**Band gaps computed for crystals that contain iodine**

The table below lists the band gaps of 9 crystals that contain iodine, calculated with LDA in ABINIT 10.8.3. The geometries used here come from an earlier relaxation with r2SCAN. Note on the columns: the mean atomic mass is obtained from the formula, not from the calculations.

```
crystal,structure,band gap (eV),mean atomic mass (u)
TlPbI2Br,Pmmm,0.918,149
CsPbI3,cubic perovskite,1.310,144
RbIO3,R3m,2.763,52
TlPbI3,cubic perovskite,1.238,158
Rb2AgI3,P-3m1,2.109,110
CsGeI3,cubic perovskite,0.527,117
K2AgI3,P-3m1,2.204,94
Na2AgI3,P-3m1,2.166,89
Cs2SnI3Br3,R3m,0.470,112
```

A higher mean atomic mass mostly goes with a smaller band gap in this table. Compare TlPbI3 and Cs2SnI3Br3: the mean atomic mass is 158 u for TlPbI3 and 112 u for Cs2SnI3Br3, so TlPbI3 has the higher mean atomic mass. Its band gap, however, is larger: 1.238 eV against 0.470 eV. The series Na2AgI3 2.166 eV, K2AgI3 2.204 eV, Rb2AgI3 2.109 eV varies only one element down a group of the periodic table. The band gap does not move consistently in either direction.